The table collects calculated densities of states near the Fermi level for 8 crystals of four elements. The method was PBE+D3(BJ), and the program ABINIT 10.8.3. The mean atomic mass is not a result of the calculations. It follows directly from the chemical formula.

<table>
<tr><th>crystal</th><th>structure</th><th>DOS within 0.2 eV of the Fermi level (states/eV per atom)</th><th>mean atomic mass (u)</th></tr>
<tr><td>Al2B2Sb3P</td><td>P-6m2</td><td>0.404</td><td>58.98</td></tr>
<tr><td>Al2B2As3P</td><td>P-6m2</td><td>0.398</td><td>41.42</td></tr>
<tr><td>GaAuTeSe</td><td>P-6m2</td><td>0.397</td><td>118.32</td></tr>
<tr><td>In2B2PN3</td><td>P3m1</td><td>0.275</td><td>40.53</td></tr>
<tr><td>Ga2B2PN3</td><td>P3m1</td><td>0.225</td><td>29.26</td></tr>
<tr><td>Al2B2PN3</td><td>P3m1</td><td>0.223</td><td>18.57</td></tr>
<tr><td>GaB3P2N2</td><td>Cm</td><td>0.152</td><td>24.01</td></tr>
<tr><td>Al2B2AsN3</td><td>R3m</td><td>0.098</td><td>24.07</td></tr>
</table>

No crystal in the table exceeds Al2B2Sb3P in density of states near the Fermi level, which reaches 0.404 states/eV per atom there, and none falls below Al2B2AsN3, at 0.098 states/eV per atom. By and large, density of states near the Fermi level and mean atomic mass rise together in this table, with a higher density of states near the Fermi level usually meaning a higher mean atomic mass. The tendency has exceptions. One is Al2B2PN3, which has a higher density of states near the Fermi level than Al2B2AsN3 (0.223 states/eV per atom against 0.098 states/eV per atom) but a mean atomic mass of 18.57 u, lower than the 24.07 u of Al2B2AsN3.